Crystals with the cubic perovskite structure: minimum direct gap, lattice parameter a and longitudinal speed of sound

The table below lists the minimum direct gap, lattice parameter a and longitudinal speed of sound of 14 crystals with the cubic perovskite structure. I calculated all values with PBEsol in Quantum ESPRESSO.

| crystal | minimum direct gap (eV) | a (Å) | longitudinal speed of sound (km/s) |
|---|---|---|---|
| CsSnI3 | 0.16 | 6.1615 | 2.6 |
| LaAlO3 | 3.54 | 3.7756 | 7.7 |
| KNbO3 | 2.18 | 3.9836 | 8.6 |
| GaBiO3 | 1.89 | 3.8506 | 5.8 |
| CsSrH3 | 2.53 | 4.7975 | 3.5 |
| RbNbO3 | 1.97 | 4.0236 | 7.8 |
| CaZrO3 | 3.58 | 4.0952 | 8.1 |
| MgTiO3 | 2.28 | 3.7970 | 9.4 |
| BaTiO3 | 1.89 | 3.9785 | 7.4 |
| BaNaF3 | 6.06 | 4.2070 | 4.7 |
| SrHfSe3 | 0.75 | 5.1556 | 4.3 |
| SrHfO3 | 4.08 | 4.1058 | 6.4 |
| CsCaBr3 | 4.65 | 5.6370 | 3.2 |
| LiZnF3 | 5.44 | 3.9670 | 5.9 |

Of all entries, CsSnI3 has the largest lattice parameter a, at 6.1615 Å, and LaAlO3 the smallest, at 3.7756 Å. Crystals with a larger lattice parameter a mostly have a lower longitudinal speed of sound. Compare CaZrO3 with GaBiO3: with lattice parameter a values of 4.0952 Å and 3.8506 Å, the lattice parameter a of CaZrO3 is larger. Its longitudinal speed of sound, however, is higher, at 8.1 km/s against 5.8 km/s. The 3 crystals that contain caesium have a mean lattice parameter a of 5.5320 Å. For the others the mean is 4.0854 Å. Compare GaBiO3 and MgTiO3: almost equal in lattice parameter a, at 3.8506 Å and 3.7970 Å, yet far apart in longitudinal speed of sound, at 5.8 km/s and 9.4 km/s.